This table holds calculated band gap and effective hole mass for 10 crystals that contain oxygen. The method was r2SCAN, and the program was VASP. Geometry relaxation was done separately, using PBE. The mean atomic mass is not a calculated result. It follows from the formula.

```
crystal              mean atomic mass (u)  band gap (eV)  hole mass (mₑ)
Rb3K3Ag2O2 (Pmmm)                    62.1            0.4            1.28
Na2InAgH4O4 (I-42m)                  28.1            0.8            0.26
Ba2TeO (R-3m)                       104.6            1.4            0.52
BaZrAl2O6 (P4/mmm)                   37.9            2.0            0.86
Si2GeSnO8 (Pmmm)                     31.3            2.5            1.53
GaBiO3 (R-3c)                        65.3            2.7            0.99
ScTaO4 (Cmmm)                        48.3            3.0            2.15
YTaSi2O8 (I-4m2)                     37.8            3.8            2.48
Si6GeSnO16 (C2/m)                    25.7            3.9            1.34
Lu2AlGaO6 (C2/m)                     54.3            4.0            2.59
```

Top of the range in band gap: Lu2AlGaO6, 4.0 eV. Bottom: Rb3K3Ag2O2, 0.4 eV. A larger effective hole mass usually goes with a larger band gap in this table. The trend fails for Rb3K3Ag2O2 against Ba2TeO. Effective hole mass: 1.28 mₑ and 0.52 mₑ. Band gap: 0.4 eV and 1.4 eV. The band gap of Rb3K3Ag2O2 is smaller despite the larger effective hole mass.